### Crystals that contain sulfur: Poisson's ratio, Young's modulus and elastic constant C44

For 21 crystals that contain sulfur I ran PET-OMAD-S calculations in UPET 0.3.1. The table gives the resulting Poisson's ratio, Young's modulus and elastic constant C44.

\begin{tabular}{lrrrr}
\hline
crystal & structure & Poisson's ratio & Young's modulus (GPa) & C44 (GPa) \\
\hline
Hg5Te2Se2S & R3m & 0.38 & 34 & 10.75 \\
CoAsS & P2\_13 & 0.21 & 251 & 87.34 \\
Cd3TeS2 & I-4m2 & 0.37 & 40 & 18.86 \\
ZnCd2HgSe2S2 & R3m & 0.36 & 49 & 15.29 \\
Zn4CdSe4S & R3m & 0.32 & 67 & 22.02 \\
CuS & zinc blende & 0.42 & 43 & 26.31 \\
Nb2BiSbS4 & P-3m1 & 0.37 & 65 & 6.84 \\
Zn3Be2Hg3S8 & P3m1 & 0.33 & 71 & 24.57 \\
TlCu2S2 & I4/mmm & 0.32 & 51 & 16.50 \\
Mg2SeS & P-4m2 & 0.37 & 39 & 20.53 \\
CoSbS & P2\_13 & 0.22 & 212 & 76.69 \\
Zn2SeS & P-4m2 & 0.31 & 80 & 41.90 \\
Cd2HgSeS2 & P3m1 & 0.38 & 42 & 13.13 \\
Zn3Be2TeS4 & R3m & 0.29 & 96 & 32.85 \\
LiYS2 & R-3m & 0.25 & 77 & 23.02 \\
TlNi2S2 & I4/mmm & 0.39 & 35 & 9.96 \\
SrCu2SiS4 & I-42m & 0.35 & 57 & 24.91 \\
MgZn3HgS5 & R3m & 0.34 & 65 & 21.05 \\
Mg2Zn3SeS4 & R3m & 0.34 & 64 & 18.72 \\
AuSbS2 & R-3m & 0.45 & 30 & 9.23 \\
AgGaS2 & I-42d & 0.36 & 56 & 23.86 \\
\hline
\end{tabular}

A higher Young's modulus tends to go with a higher elastic constant C44, though not in every case. One exception: Nb2BiSbS4 has a higher Young's modulus than Mg2SeS, 65 GPa against 39 GPa, but its elastic constant C44 is lower, 6.84 GPa against 20.53 GPa. Of all entries, CoAsS has the highest elastic constant C44 (87.34 GPa) and Nb2BiSbS4 the lowest (6.84 GPa).